**Volume per atom and density across crystals of space group Fm-3m**

PBE calculations in VASP 6.6.1 gave the volume per atom and density listed here for 8 crystals of space group Fm-3m. Mean atomic masses come from the formulas, not from the calculations.

| crystal | volume per atom (Å³) | density (g/cm³) | mean atomic mass (u) |
|---|---|---|---|
| CuOsH6 | 9.6 | 5.6 | 32.5 |
| HoO3 | 10.6 | 8.4 | 53.2 |
| Re3F | 14.0 | 17.1 | 144.4 |
| Co3Bi | 14.3 | 11.2 | 96.4 |
| Al7Sn | 18.1 | 3.5 | 38.4 |
| CaPtCl6 | 32.8 | 2.8 | 56.0 |
| Ba8H | 55.0 | 3.7 | 122.2 |
| K6SiSe | 69.7 | 1.0 | 42.7 |

K6SiSe has the largest volume per atom in the table, 69.7 Å³, and CuOsH6 the smallest volume per atom, 9.6 Å³. On the whole, the density is lower where the volume per atom is larger. Re3F and CuOsH6 are an exception. With 14.0 Å³ against 9.6 Å³, Re3F has the larger volume per atom, yet its density of 17.1 g/cm³ is higher than the 5.6 g/cm³ of CuOsH6. Although the volume per atom of Re3F is larger, its mean atomic mass of 144.4 u against 32.5 u for CuOsH6 more than makes up for it, so Re3F is the denser of the two.